**Computed mean nearest-neighbour distance and maximum zone-centre phonon frequency without LO shift for a set of crystals of three elements**

For 12 crystals of three elements, the mean nearest-neighbour distance and maximum zone-centre phonon frequency without LO shift listed here were obtained from calculations with SevenNet-l3i5+D3(BJ), carried out in SevenNet 0.13.0.

| crystal | mean nearest-neighbour distance (Å) | max. phonon at Γ, no LO shift (cm⁻¹) |
|---|---|---|
| SeCO (R3m) | 1.35 | 2068 |
| Ti2Si3C5 (R3m) | 1.91 | 894 |
| HfSi5C6 (P3m1) | 1.90 | 878 |
| HfMoO5 (Pmn2_1) | 1.90 | 864 |
| InBN2 (P-4m2) | 1.78 | 845 |
| AlB5As6 (P-6m2) | 2.07 | 762 |
| Sc4GaN5 (R-3m) | 2.21 | 711 |
| Ga2CS (R3m) | 2.06 | 603 |
| GdY2N3 (P-3m1) | 2.45 | 544 |
| MgZn5O6 (R3) | 1.98 | 533 |
| Rb3W2Cl9 (P6_3/mmc) | 2.64 | 316 |
| Sn4Se5S3 (Cm) | 2.65 | 286 |

The largest mean nearest-neighbour distance in the table belongs to Sn4Se5S3 (2.65 Å). The smallest is that of SeCO (1.35 Å). The mean nearest-neighbour distance generally decreases as the maximum zone-centre phonon frequency without LO shift increases. Where the maximum zone-centre phonon frequency without LO shift is higher, the mean nearest-neighbour distance is for the most part smaller. An exception is found in Ti2Si3C5 and InBN2. The maximum zone-centre phonon frequency without LO shift of Ti2Si3C5 is higher (894 cm⁻¹ against 845 cm⁻¹), but its mean nearest-neighbour distance, at 1.91 Å, is larger than that of InBN2, at 1.78 Å.